## The band gap, volume per atom and density of crystals that contain lead

This table gives the band gap, volume per atom and density of 16 crystals that contain lead. The figures were calculated, using SCAN within VASP. Bear in mind that the mean atomic mass is a property of the formula alone and not an output of the calculations.

```
crystal	band gap (eV)	volume per atom (Å³)	density (g/cm³)	mean atomic mass (u)
Mg2PbTe2Se (Imm2)	1.51	35.083	4.7	98.33
Pb11Bi (Pmm2)	0.00	30.458	11.3	207.35
PbS (rock salt)	0.61	26.258	7.6	119.63
Ge2Pb5C3 (P3m1)	0.00	23.819	8.5	121.73
SiGe10Pb (P1)	0.16	21.713	6.1	80.13
Au2Pb (cubic Laves)	0.00	21.070	15.8	200.38
Li2SnPb (P4/mmm)	0.00	20.859	6.8	84.95
SiSnPbC (Pmn2_1)	0.00	20.423	7.4	91.50
SiGePbO6 (P2)	1.85	17.567	4.2	44.88
Cu2PbO2 (C2/c)	0.75	14.880	8.2	73.26
PbSbO3 (cubic perovskite)	0.00	14.329	8.7	75.39
SrZr2PbO6 (P4/mmm)	3.43	14.250	6.7	57.33
BaHf2PbO6 (P4/mmm)	3.82	14.074	9.4	79.75
NbPbAsO6 (P312)	1.52	13.639	6.4	52.34
Ca2TiPbO6 (Fm-3m)	2.36	13.122	5.5	43.12
HfAl2PbO6 (P4/mmm)	2.52	9.977	8.9	53.56
```

The band gap and the mean atomic mass tend to move in opposite directions: a larger band gap mostly goes with a lower mean atomic mass. One case running against this is Mg2PbTe2Se, whose band gap (1.51 eV) exceeds that of PbSbO3 (0.00 eV) while its mean atomic mass (98.33 u) is higher than that of PbSbO3 (75.39 u). If we separate out the 8 crystals that contain oxygen, their mean band gap comes to 2.03 eV, compared with 0.28 eV for the rest.